For 9 films with (100) faces, the density of states near the Fermi level and work function were calculated with LDA, using VASP, and are given below. The crystal structures had been relaxed with PBEsol before these calculations.

| crystal | crystal structure | film | DOS within 0.2 eV of the Fermi level (states/eV per atom) | work function (eV) |
|---|---|---|---|---|
| HfCoNiSi2(100) | I-4m2 | 7.4 Å | 0.757 | 4.68 |
| CoNiSi4(100) | Pmmn | 7.5 Å | 0.408 | 5.23 |
| PtSi(100) | Pnma | 11.2 Å | 0.284 | 5.22 |
| IrWO4(100) | P-42_1m | 4.6 Å | 0.783 | 5.65 |
| Pd2SiGe(100) | Pmn2_1 | 5.2 Å | 0.375 | 4.81 |
| TaNbN(100) | P4/nmm | 7.8 Å | 0.762 | 3.95 |
| ZrCo2Si2(100) | I4/mmm | 5.6 Å | 1.035 | 4.74 |
| NiPtW(100) | Imm2 | 5.4 Å | 0.693 | 5.24 |
| CoW2B2(100) | Immm | 4.7 Å | 0.850 | 4.89 |

No clear relation between the density of states near the Fermi level and the work function was seen in this table. The calculated density of states near the Fermi level was highest for ZrCo2Si2(100) (1.035 states/eV per atom) and lowest for PtSi(100) (0.284 states/eV per atom).